For 9 point defects in crystals that contain silicon, the change in volume per atom and distance to the site's neighbours were calculated with PBE in GPAW and are given in the table.

```
crystal,crystal structure,defect,change in volume (%),mean distance to neighbours (Å)
ZrHfSi2O8,I-4m2,12.5% Al,0.91,1.7576
Si5SnC6,P3m1,16.7% N,-0.77,2.0789
MoSiC2,R3m,25% Ta,1.43,2.1142
Si5Ge7,Cm,20% P,-0.33,2.4032
Si2GeC,R3m,"P-doped, cell of 28 atoms",5.36,2.4074
Si,diamond,"Ga-doped, cell of 54 atoms",0.37,2.4142
SiGe,Imm2,"As-doped, −1.2% biaxial strain in the (110) plane, cell of 32 atoms",0.38,2.4510
SiGe2Sn,P3m1,"Al-doped, cell of 32 atoms",-1.61,2.4896
WSi2,P6_222,16.7% Sb,9.21,2.7575
```

Among the crystals listed, the distance to the site's neighbours is largest for WSi2 with 16.7% Sb at 2.7575 Å and smallest for ZrHfSi2O8 with 12.5% Al at 1.7576 Å. No systematic connection between the distance to the site's neighbours and the change in volume per atom can be made out from the values listed. For Si5Ge7 with 20% P and P-doped Si2GeC, the distance to the site's neighbours is almost the same (2.4032 Å, 2.4074 Å), whereas the change in volume per atom is clearly different (−0.33 %, 5.36 %).